The table lists the Poisson's ratio, minimum optical phonon frequency, Young's modulus and bulk modulus of 10 crystals that contain tellurium. All values were calculated with SevenNet-0+D3(BJ) in SevenNet.

```
crystal      structure  Poisson's ratio  min. optical phonon at Γ (cm⁻¹)  Young's modulus (GPa)  bulk modulus (GPa)
K3NaTe2O8        P-3m1             0.32                           -40.01                  33.74               31.37
CdHg4Te5         I-4m2             0.42                            10.52                  20.25               39.80
GaInTeSe          P3m1             0.35                            13.16                  22.31               25.30
In2BiSbTe6         R3m             0.40                            14.45                  25.57               41.29
Sc2Sb2Te5Se        R3m             0.36                            15.54                  36.28               42.00
Mn2Cd2Te3Se         Cm             0.41                            28.23                  23.23               44.60
Bi2Sb2Te5Se       C2/m             0.37                            30.42                  31.34               39.15
BiSbTe3           P2/m             0.36                            31.25                  35.98               43.13
InCdAsTe           R3m             0.38                            33.52                  31.20               42.08
InSb3Te5Se          Pm             0.38                            36.02                  31.32               43.24
```

The minimum optical phonon frequency ranges from -40.01 cm⁻¹ for K3NaTe2O8 to 36.02 cm⁻¹ for InSb3Te5Se. As a rule, a higher minimum optical phonon frequency goes with a higher bulk modulus in this table. InCdAsTe and Mn2Cd2Te3Se form an exception. InCdAsTe has the higher minimum optical phonon frequency of the two, with 33.52 cm⁻¹ against 28.23 cm⁻¹. Its bulk modulus, however, is lower, with 42.08 GPa against 44.60 GPa. The tendency also fails for Bi2Sb2Te5Se and In2BiSbTe6. Here Bi2Sb2Te5Se has a higher minimum optical phonon frequency (30.42 cm⁻¹ versus 14.45 cm⁻¹). Its bulk modulus, however, is lower (39.15 GPa versus 41.29 GPa).

In the table, a negative phonon frequency stands for an imaginary frequency. An imaginary frequency means that the structure is not stable in this form.